Computed values for germanium vacancies: density of states near the Fermi level and defect formation energy

With PBE in Quantum ESPRESSO 7.5, the density of states near the Fermi level and defect formation energy were calculated for 11 germanium vacancies. The results are listed in the table.

```
crystal,crystal structure,defect,DOS within 0.4 eV of the Fermi level (states/eV per atom),defect formation energy (eV)
CaRu2Ge2,I4/mmm,"Ge vacancy, cell of 24 atoms",0.667,3.64
MnCo2Ge,Heusler,"Ge vacancy, cell of 31 atoms",0.574,3.37
Hf2Ge,I4/mcm,"Ge vacancy, −2% biaxial strain in the (001) plane, cell of 23 atoms",0.559,2.88
TiReGe,P-62m,"Ge vacancy (6-fold site), cell of 26 atoms",0.597,2.81
Si3Ge,R-3,"Ge vacancy, cell of 31 atoms",0.203,1.78
SrPd2Ge2,I4/mmm,"Ge vacancy, cell of 24 atoms",0.523,1.65
WGe2,I4/mmm,"Ge vacancy, cell of 26 atoms",0.387,1.30
SiGe2Sn,R3m,"Ge vacancy (next to 1 Si and 3 Sn), cell of 27 atoms",0.226,1.27
GePb,zinc blende,"Ge vacancy, cell of 31 atoms",0.373,1.09
Ge3C,P-4m2,"Ge vacancy (next to 2 C and 2 Ge), cell of 31 atoms",0.246,0.82
GeSb2Te4,R-3m,"Ge vacancy, cell of 27 atoms",0.447,0.59
```

The defect formation energy ranges from 0.59 eV for the Ge vacancy in GeSb2Te4 to 3.64 eV for the Ge vacancy in CaRu2Ge2. On the whole, the defect formation energy is higher in crystals whose density of states near the Fermi level is higher. The trend is not without exceptions. The Ge vacancy in GeSb2Te4 is an exception. Its density of states near the Fermi level is higher than that of the Ge vacancy in Si3Ge (0.447 states/eV per atom against 0.203 states/eV per atom). Yet its defect formation energy, 0.59 eV, is lower than that of the Ge vacancy in Si3Ge, 1.78 eV. Only neutral defects are treated here. Their energies assume that atoms are exchanged with the pure elements.